The table lists the basal-plane lattice thermal conductivity at 300 K and band gap of 14 crystals of four elements, calculated with r2SCAN in VASP.

```
crystal             basal-plane lattice thermal conductivity at 300 K (W/(m K))  band gap (eV)
KAlC2O6 (R-3)                                                               7.4           5.37
Al4CdAs4S (R3m)                                                            25.9           1.96
AlGaAsP (R3m)                                                              51.1           1.68
K2Mg2SbP (P4mm)                                                             3.6           1.66
Sc2Al3InN6 (P-3m1)                                                         13.5           1.62
AlGa2As2P (P3m1)                                                           41.5           1.54
Cs2Mg2SbP (P4mm)                                                            2.2           1.32
MgScNO (P4/mmm)                                                            27.1           1.27
Al4CdAs4Te (R3m)                                                           16.7           1.09
GaInAg2O4 (P-3m1)                                                          12.0           0.82
GaIn2As2P (I-4m2)                                                          27.3           0.50
AlTlAsP (R3m)                                                              20.9           0.49
AlGaIn2Sb4 (P-4m2)                                                         16.1           0.43
AlBSbAs (R3m)                                                              12.8           0.00
```

The basal-plane lattice thermal conductivity at 300 K ranged from 2.2 W/(m K) for Cs2Mg2SbP to 51.1 W/(m K) for AlGaAsP. No clear relation between the band gap and the basal-plane lattice thermal conductivity at 300 K was found in this table.